Calculated maximum zone-centre phonon frequency without LO shift, lattice parameter a, minimum optical phonon frequency and formation energy of crystals of space group P-3m1 that contain antimony

What follows is a table of 6 crystals of space group P-3m1 that contain antimony with their maximum zone-centre phonon frequency without LO shift, lattice parameter a, minimum optical phonon frequency and formation energy, each value calculated with SevenNet-0 in SevenNet 0.13.0.

| crystal | max. phonon at Γ, no LO shift (cm⁻¹) | a (Å) | min. optical phonon at Γ (cm⁻¹) | formation energy (eV/atom) |
|---|---|---|---|---|
| MnCr2Sb3 | 251 | 4.043 | 53.9 | 0.002 |
| Cu5Au3Sb8 | 195 | 4.246 | 16.6 | -0.012 |
| VMnSb2 | 226 | 4.026 | 105.5 | -0.013 |
| Ag3Bi2SbS6 | 251 | 4.014 | -93.1 | -0.206 |
| CrPdSb2 | 169 | 4.137 | 101.5 | -0.225 |
| SrCd2Sb2 | 122 | 4.834 | 34.8 | -0.521 |

The maximum zone-centre phonon frequency without LO shift and the formation energy broadly go together here, so that a higher maximum zone-centre phonon frequency without LO shift usually comes with a higher formation energy. Ag3Bi2SbS6 and Cu5Au3Sb8 go against the trend. With a maximum zone-centre phonon frequency without LO shift of 251 cm⁻¹, Ag3Bi2SbS6 lies above Cu5Au3Sb8 at 195 cm⁻¹, while its formation energy is lower, at -0.206 eV/atom against -0.012 eV/atom.

In the phonon table, any negative frequency should be read as an imaginary one. Where one appears, the structure is not stable in this form.